The following table holds calculated values. It gives the formation energies for 17 crystals of space group Amm2. The calculations used PBE in GPAW 26.7.0. The formula of each crystal gives its mean atomic mass. No calculation is involved in that value.

```
crystal      mean atomic mass (u)  formation energy (eV/atom)
LiGe2C4                      28.6                        0.56
Pt3Ge3BC                    103.2                        0.39
ZrSi3Ge4                     58.2                        0.23
Zn2Be                        46.6                        0.16
GaIn3Ag3Au                  116.8                       -0.03
ZrCo2SnH6                    33.4                       -0.05
Mn3FeRu2As3                  72.0                       -0.17
Zr3Ta3Sb4                   130.4                       -0.17
Ti4Ga2FeCo5                  56.8                       -0.37
MnCd3S4                      65.1                       -0.62
Ti3VW2N6                     53.9                       -1.04
Zr2SnPb3O9                   71.1                       -2.12
NbWO5                        51.0                       -2.34
Ca2TiSnO6                    34.3                       -2.58
Ba2TiSnO6                    53.7                       -2.62
Sr2TiSnO6                    43.8                       -2.64
Ba3HfTi2O9                   55.3                       -3.13
```

Knowing the mean atomic mass of a crystal here says little about its formation energy. The mean formation energy is -2.57 eV/atom for the 6 crystals that contain oxygen. It is -0.10 eV/atom for all other crystals.